The table lists formation energy, volume per atom and density for 16 crystals of three elements, calculated with rVV10 in VASP 6.6.1. The mean atomic mass is not a calculated result but follows from the formula.

```json
[
  {"crystal": "NbSO", "structure": "Pm", "mean atomic mass (u)": 47.0, "formation energy (eV/atom)": -1.7869, "volume per atom (Å³)": 17.090, "density (g/cm³)": 4.6},
  {"crystal": "Re3WO12", "structure": "Pmm2", "mean atomic mass (u)": 58.4, "formation energy (eV/atom)": -1.7627, "volume per atom (Å³)": 12.645, "density (g/cm³)": 7.7},
  {"crystal": "ScBN2", "structure": "C2/m", "mean atomic mass (u)": 20.9, "formation energy (eV/atom)": -1.1793, "volume per atom (Å³)": 9.516, "density (g/cm³)": 3.7},
  {"crystal": "MgAl2Se4", "structure": "R-3m", "mean atomic mass (u)": 56.3, "formation energy (eV/atom)": -0.9575, "volume per atom (Å³)": 24.876, "density (g/cm³)": 3.8},
  {"crystal": "In2ICl", "structure": "Amm2", "mean atomic mass (u)": 98.0, "formation energy (eV/atom)": -0.8689, "volume per atom (Å³)": 34.596, "density (g/cm³)": 4.7},
  {"crystal": "ZrMoSe4", "structure": "P-6m2", "mean atomic mass (u)": 83.8, "formation energy (eV/atom)": -0.8043, "volume per atom (Å³)": 23.686, "density (g/cm³)": 5.9},
  {"crystal": "Mo3Se2S4", "structure": "P-3m1", "mean atomic mass (u)": 63.8, "formation energy (eV/atom)": -0.5914, "volume per atom (Å³)": 19.368, "density (g/cm³)": 5.5},
  {"crystal": "CrCu2S4", "structure": "P-42m", "mean atomic mass (u)": 43.9, "formation energy (eV/atom)": -0.4748, "volume per atom (Å³)": 20.446, "density (g/cm³)": 3.6},
  {"crystal": "HfPtTe4", "structure": "P2/m", "mean atomic mass (u)": 147.3, "formation energy (eV/atom)": -0.4524, "volume per atom (Å³)": 29.913, "density (g/cm³)": 8.2},
  {"crystal": "Mo4Te5S3", "structure": "P3m1", "mean atomic mass (u)": 93.2, "formation energy (eV/atom)": -0.4127, "volume per atom (Å³)": 23.243, "density (g/cm³)": 6.7},
  {"crystal": "ZrMoTe4", "structure": "P-6m2", "mean atomic mass (u)": 116.3, "formation energy (eV/atom)": -0.4013, "volume per atom (Å³)": 29.107, "density (g/cm³)": 6.6},
  {"crystal": "GeSnTe2", "structure": "P4/mmm", "mean atomic mass (u)": 111.6, "formation energy (eV/atom)": -0.1890, "volume per atom (Å³)": 31.382, "density (g/cm³)": 5.9},
  {"crystal": "BSbN2", "structure": "C2/m", "mean atomic mass (u)": 40.1, "formation energy (eV/atom)": -0.0188, "volume per atom (Å³)": 14.077, "density (g/cm³)": 4.7},
  {"crystal": "Ta2Si4C5", "structure": "R-3m", "mean atomic mass (u)": 48.6, "formation energy (eV/atom)": 0.0216, "volume per atom (Å³)": 11.601, "density (g/cm³)": 7.0},
  {"crystal": "SiPbP2", "structure": "R3m", "mean atomic mass (u)": 74.3, "formation energy (eV/atom)": 0.0739, "volume per atom (Å³)": 26.719, "density (g/cm³)": 4.6},
  {"crystal": "GeSiC2", "structure": "P-6m2", "mean atomic mass (u)": 31.2, "formation energy (eV/atom)": 0.5369, "volume per atom (Å³)": 15.643, "density (g/cm³)": 3.3}
]
```

The largest volume per atom belongs to In2ICl, at 34.596 Å³, and the smallest volume per atom to ScBN2, at 9.516 Å³. On the whole, the volume per atom is larger for crystals whose mean atomic mass is higher. An exception: Re3WO12 has a higher mean atomic mass than CrCu2S4 (58.4 u against 43.9 u), yet its volume per atom is smaller (12.645 Å³ against 20.446 Å³). Averaged over the 4 crystals that contain tellurium, the volume per atom is 28.411 Å³, against 19.189 Å³ for the rest.